Listed in this table are 14 point defects in crystals that contain selenium, together with their defect formation energy and maximum gap near the Fermi level. All values were calculated with LDA using GPAW 26.7.0.

| crystal | crystal structure | defect | defect formation energy (eV) | max. gap near the Fermi level (eV) |
|---|---|---|---|---|
| Pb4Te3Se | R-3m | Se-on-Te antisite (site 2 of 2), cell of 32 atoms | -0.22 | 0.251 |
| HfSeS | – | Se-on-S antisite (site 1 of 3), sheet, cell of 27 atoms | 0.57 | 0.473 |
| SrAu2Se4 | I4_1/a | Se-on-Au antisite, cell of 28 atoms | 0.95 | 0.372 |
| Sb2TeSe2 | – | Te-on-Sb antisite (next to 3 Se and 3 Te), sheet, cell of 35 atoms | 1.13 | 0.558 |
| CdHgSeS | R3m | Se vacancy, cell of 27 atoms | 1.57 | 1.014 |
| As2Se3 | – | As vacancy (3-fold site), sheet, cell of 29 atoms | 1.79 | 0.693 |
| ZnGa2Se2S2 | Cmm2 | Se vacancy, cell of 27 atoms | 2.43 | 1.176 |
| Al2SeS | P-6m2 | Se vacancy, cell of 31 atoms | 2.95 | 0.761 |
| Pt3Se5S | – | Pt vacancy (next to 2 S and 4 Se), sheet, cell of 26 atoms | 3.05 | 0.323 |
| SiGeSe2S2 | C2 | Si vacancy, cell of 29 atoms | 3.42 | 0.903 |
| CuBiSeO | P4/nmm | O vacancy, cell of 31 atoms | 3.78 | 0.213 |
| K2Se | antifluorite | Se vacancy, cell of 23 atoms | 3.93 | 1.431 |
| LiAlSe2 | R-3m | Al vacancy, cell of 27 atoms | 4.58 | 1.536 |
| MgHgSe2 | Cm | Mg vacancy, +2% biaxial strain in the (10-10) plane, cell of 35 atoms | 4.60 | 0.277 |

The highest defect formation energy in the table belongs to the Mg vacancy in MgHgSe2 (4.60 eV). The lowest is that of the Se-on-Te antisite in Pb4Te3Se (-0.22 eV). No clear relation between the maximum gap near the Fermi level and the defect formation energy can be discerned in this table.

Defect energies are stated for neutral defects, with atoms exchanged with the pure elements.